## Computed minimum direct gaps for crystals that contain nitrogen

In a series of ABINIT 10.8.3 calculations with LDA, the minimum direct gaps were determined for 10 crystals that contain nitrogen, and the table summarizes the outcome. The structures used here were not relaxed in the present calculations but had previously been relaxed with PBEsol. The column giving the mean atomic mass is determined by the formula of each crystal rather than by the calculations.

```
crystal   structure  mean atomic mass (u)  minimum direct gap (eV)
Si2N2O       Cmc2_1                  20.0                    4.885
Si3N4         I-43d                  20.0                    4.143
AlGaB2N4         Cm                  21.8                    4.003
LiNO3          R-3c                  13.8                    3.309
Al2GaN3        P3m1                  27.6                    3.061
GaAlN2         P3m1                  31.2                    2.824
NaSbN2         R-3m                  43.2                    1.912
SrMg2N2       P-3m1                  32.8                    1.866
YN           P4/nmm                  51.5                    1.356
GaInN2          R3m                  53.1                    0.268
```

A general tendency emerges from the data, in that a smaller minimum direct gap is usually found in crystals with a higher mean atomic mass. One pair that departs from this trend is Si2N2O and LiNO3. Although the mean atomic mass of Si2N2O is higher (20.0 u compared with 13.8 u), its minimum direct gap of 4.885 eV is larger than the 3.309 eV found for LiNO3.